Using Quantum ESPRESSO at the LDA level, we computed the net spin moments per atom of 15 crystals that contain oxygen. The table collects these results. The crystal structures had been relaxed with PBEsol before these calculations. No calculation is behind the mean atomic mass. The formula of each crystal determines it.

| crystal | structure | mean atomic mass (u) | net moment per atom (μB) |
|---|---|---|---|
| MnCd3O4 | Pm-3m | 57.0 | 0.000 |
| MnIn2O4 | spinel | 49.8 | 0.714 |
| Hf2TiWO8 | Cmm2 | 59.7 | 0.106 |
| RbRe2O6 | Fd-3m | 61.5 | 0.002 |
| TiNiO3 | R-3 | 30.9 | 0.000 |
| TiV2WO8 | Pm | 38.5 | 0.257 |
| TiVO4 | P-42_1m | 27.1 | 0.166 |
| MnO2 | Pnma | 29.0 | 0.000 |
| NaMo2O4 | spinel | 39.8 | 0.363 |
| TiNb2VO8 | Cm | 34.4 | 0.171 |
| NiCO3 | R-3c | 23.7 | 0.000 |
| Ir2WMoO8 | P-1 | 66.0 | 0.085 |
| Ti2NbVO8 | Pmmm | 30.6 | 0.131 |
| CoHg5O6 | P3m1 | 96.5 | 0.280 |
| Cr2CuO4 | spinel | 33.1 | 0.714 |

For these crystals, the mean atomic mass and the net spin moment per atom appear to vary independently of each other.

Not all of these crystals need be possible to make. The calculations do not settle that question, and some entries exist only on paper.